# Calculated surface energy and mean nearest-neighbour distance for films that contain platinum

Calculated values of the surface energy and mean nearest-neighbour distance are reported for 11 films that contain platinum. All calculations were performed with Quantum ESPRESSO at the PBEsol level.

```
crystal       crystal structure    film  surface energy (J/m²)  mean nearest-neighbour distance (Å)
Li2Pt(11-20)             P6/mmm  10.4 Å                   1.00                                2.460
AuPt(101)                P4/mmm   6.4 Å                   1.67                                2.691
PtIrSi2(010)             P2_1/m   3.5 Å                   1.67                                2.346
AuPt3(001)                 C2/c   6.9 Å                   1.67                                2.743
PtSi(100)                  Pnma   5.6 Å                   1.73                                2.366
Cu3Pt(111)           Cu3Au type   6.4 Å                   1.74                                2.555
NiPtSi2(100)             Pmn2_1   7.0 Å                   1.88                                2.301
Pt3Ge(010)                 C2/m  11.7 Å                   2.06                                2.478
Zr4ZnPt(100)               C2/m  10.9 Å                   2.18                                2.774
PtIr3(0001)            P6_3/mmc   9.0 Å                   2.21                                2.699
HfPtSi(010)                Pnma   5.8 Å                   2.51                                2.512
```

The mean nearest-neighbour distances are not ordered in any evident manner by the surface energies. The mean nearest-neighbour distances range from 2.301 Å for NiPtSi2(100) to 2.774 Å for Zr4ZnPt(100).